Here are 13 films with (100) faces that contain phosphorus with their surface energy and mean nearest-neighbour distance. The values come from PET-OMAD-S calculations run in UPET.

\begin{tabular}{lrrrr}
\hline
crystal & crystal structure & film & surface energy (J/m²) & mean nearest-neighbour distance (Å) \\
\hline
In5Sb2P3(100) & Imm2 & 8.6 Å & 0.52 & 2.589 \\
Ga2In3As4P(100) & Imm2 & 6.3 Å & 0.61 & 2.514 \\
BaGaCuP2(100) & I-4m2 & 7.9 Å & 0.67 & 2.485 \\
Al3Sb2P(100) & I-4m2 & 6.4 Å & 0.70 & 2.505 \\
SrSnP(100) & P4/nmm & 10.8 Å & 0.72 & 2.631 \\
Al3As2P(100) & I-4m2 & 4.0 Å & 0.73 & 2.358 \\
Al2Ga2InP5(100) & I-4m2 & 3.9 Å & 0.73 & 2.315 \\
AlBP2(100) & C2/m & 17.7 Å & 0.75 & 2.001 \\
GaIn2P3(100) & Imm2 & 6.0 Å & 0.76 & 2.409 \\
Al3AsP2(100) & Pmn2\_1 & 3.9 Å & 0.78 & 2.320 \\
Ga3AsP2(100) & Imm2 & 7.8 Å & 0.79 & 2.350 \\
AlGa2P3(100) & Imm2 & 7.7 Å & 0.92 & 2.329 \\
CaNi2P2(100) & I4/mmm & 5.8 Å & 1.29 & 2.333 \\
\hline
\end{tabular}

CaNi2P2(100) has the highest surface energy in the table at 1.29 J/m², and In5Sb2P3(100) the lowest at 0.52 J/m². On the whole, mean nearest-neighbour distance goes down as surface energy goes up: where the surface energy is higher, the mean nearest-neighbour distance tends to be smaller. Ga3AsP2(100) and Al2Ga2InP5(100) go against this. Ga3AsP2(100) has the higher surface energy of the two (0.79 J/m² against 0.73 J/m²), yet its mean nearest-neighbour distance is larger: 2.350 Å against 2.315 Å.